## Computed density and volume per atom of selected crystals of space group Pn-3m

The table below lists the density and volume per atom of 11 crystals of space group Pn-3m, as calculated with PBE in VASP 6.6.1. No calculation enters the mean atomic mass, which is determined by the formula of each crystal. PBE usually gives volumes slightly larger than measured ones, and hence densities that are slightly too low.

\begin{tabular}{lrrr}
\hline
crystal & density (g/cm³) & mean atomic mass (u) & volume per atom (Å³) \\
\hline
Li2ZnO2 & 3.57 & 22 & 10.35 \\
Ga2H & 5.30 & 47 & 14.67 \\
TiTa2 & 8.99 & 137 & 25.24 \\
LiPb2 & 7.17 & 140 & 32.51 \\
Fe2Sb & 3.96 & 78 & 32.63 \\
MoSb2 & 5.53 & 113 & 34.00 \\
GaSb2 & 4.92 & 104 & 35.21 \\
Y2Ga & 3.53 & 83 & 38.85 \\
Hg2Pb & 6.73 & 203 & 50.03 \\
Ba2Be & 2.78 & 95 & 56.45 \\
Rb2V & 1.56 & 74 & 78.58 \\
\hline
\end{tabular}

Of all entries, the density is highest for TiTa2 and lowest for Rb2V, the values being 8.99 g/cm³ and 1.56 g/cm³ respectively. In general, a higher density goes together with a higher mean atomic mass in this set, although the relation is not strict. The tendency does not hold for Ga2H and Ba2Be. With a density of 5.30 g/cm³, Ga2H exceeds Ba2Be (2.78 g/cm³) in this respect, but its mean atomic mass of 47 u is lower than that of Ba2Be, which is 95 u. A larger volume per atom, 56.45 Å³ against 14.67 Å³, makes Ba2Be less dense than Ga2H, although the atoms of Ba2Be are heavier on average.